Here are 13 sheets that contain tungsten. The energy above the bulk, mean nearest-neighbour distance and layer spacing in each row come from PET-OMAD-S+D3(BJ) calculations run in UPET.

```
crystal,form,energy above the bulk (J/m²),mean nearest-neighbour distance (Å),layer spacing (Å)
WMoO4,2 layers,0.61,2.0134,5.0544
WO2,4 layers,0.67,2.0298,5.0319
Cu2WS4,3 layers,0.62,2.2426,4.7989
WMo2S6,4 layers,0.93,2.3817,5.8183
W2MoTeS5,2 layers,0.90,2.4185,6.1300
W5Se4S6,2 layers,0.91,2.4185,6.0463
WSeS,5 layers,0.96,2.4312,6.0195
WMo2Se4S2,2 layers,0.90,2.4482,6.0909
WPBr,5 layers,1.06,2.4737,6.2348
WMoTe2S2,3 layers,1.17,2.4947,6.2189
WSe2,3 layers,0.96,2.5116,6.2374
WMoTeSe3,2 layers,0.94,2.5398,6.4193
WTeSe,4 layers,1.07,2.5816,6.4519
```

- Crystals with a higher energy above the bulk mostly have a larger mean nearest-neighbour distance too.
- Compare WPBr and WMoTeSe3. The energy above the bulk of WPBr is higher, 1.06 J/m² against 0.94 J/m², but its mean nearest-neighbour distance is smaller: 2.4737 Å against 2.5398 Å.
- A further exception is WMo2S6 compared with WMo2Se4S2. By energy above the bulk, WMo2S6 comes out ahead with 0.93 J/m² against 0.90 J/m². Its mean nearest-neighbour distance is nonetheless smaller, 2.3817 Å against 2.4482 Å.
- The 4 crystals that contain tellurium have a mean energy above the bulk of 1.02 J/m². The others average 0.85 J/m².